### Comparing crystals of three elements by densities of states near the Fermi level

In this example, CP2K and PBE were used to calculate the densities of states near the Fermi level for 8 crystals of three elements, and the results are collected in the table below. As a preparation step, all crystal structures were relaxed with PBEsol. Strictly speaking, the mean atomic mass is not a result of these calculations but a value that follows from the formula.

| crystal | mean atomic mass (u) | DOS within 0.2 eV of the Fermi level (states/eV per atom) |
|---|---|---|
| Si3GeC2 (I-4m2) | 30 | 0.184 |
| VGaC2 (P3m1) | 36 | 0.284 |
| CaMoO3 (Cmcm) | 37 | 0.448 |
| TiTaAl6 (Cmmm) | 49 | 0.290 |
| TaVO4 (I-4m2) | 49 | 0.381 |
| LiSnSb (Cmc2_1) | 82 | 0.288 |
| TaAlOs2 (Heusler) | 147 | 0.052 |
| Ag2AuBi2 (Cmce) | 166 | 0.395 |

A quick scan shows that the density of states near the Fermi level ranges from 0.052 states/eV per atom for TaAlOs2 up to 0.448 states/eV per atom for CaMoO3. Comparing mean atomic mass and density of states near the Fermi level in this table, no clear relation between the two appears.